For 11 crystals that contain rhenium we computed the maximum zone-centre phonon frequency without LO shift and volume per atom with MACE-MPA-0 in MACE, and the results are collected in the table.

```json
[
  {"crystal": "ReB4 (Immm)", "max. phonon at Γ, no LO shift (cm⁻¹)": 706, "volume per atom (Å³)": 8.438},
  {"crystal": "TaReB (Fmmm)", "max. phonon at Γ, no LO shift (cm⁻¹)": 529, "volume per atom (Å³)": 12.406},
  {"crystal": "Cr3ReSi4 (R3)", "max. phonon at Γ, no LO shift (cm⁻¹)": 428, "volume per atom (Å³)": 12.964},
  {"crystal": "AlCuRe2 (Pmmm)", "max. phonon at Γ, no LO shift (cm⁻¹)": 303, "volume per atom (Å³)": 14.067},
  {"crystal": "LiReBiSb (I4/mmm)", "max. phonon at Γ, no LO shift (cm⁻¹)": 283, "volume per atom (Å³)": 22.255},
  {"crystal": "VRe2Sn (Ama2)", "max. phonon at Γ, no LO shift (cm⁻¹)": 268, "volume per atom (Å³)": 16.053},
  {"crystal": "ScTaZnRe (F-43m)", "max. phonon at Γ, no LO shift (cm⁻¹)": 219, "volume per atom (Å³)": 16.364},
  {"crystal": "ReMo4 (C2/m)", "max. phonon at Γ, no LO shift (cm⁻¹)": 219, "volume per atom (Å³)": 15.505},
  {"crystal": "Cr3Re7 (P3m1)", "max. phonon at Γ, no LO shift (cm⁻¹)": 215, "volume per atom (Å³)": 14.284},
  {"crystal": "Ta3Re7 (P3m1)", "max. phonon at Γ, no LO shift (cm⁻¹)": 159, "volume per atom (Å³)": 16.119},
  {"crystal": "NbRe2 (CdI2 type)", "max. phonon at Γ, no LO shift (cm⁻¹)": 147, "volume per atom (Å³)": 16.555}
]
```

Sorted from the largest volume per atom to the smallest volume per atom, the list starts with LiReBiSb at 22.255 Å³ and ends with ReB4 at 8.438 Å³. If you compare two crystals from the table, the one with the higher maximum zone-centre phonon frequency without LO shift usually has the smaller volume per atom. The tendency does not hold for LiReBiSb and Cr3Re7. The maximum zone-centre phonon frequency without LO shift of LiReBiSb is higher, 283 cm⁻¹ compared with 215 cm⁻¹, but its volume per atom, 22.255 Å³, is larger than that of Cr3Re7, 14.284 Å³.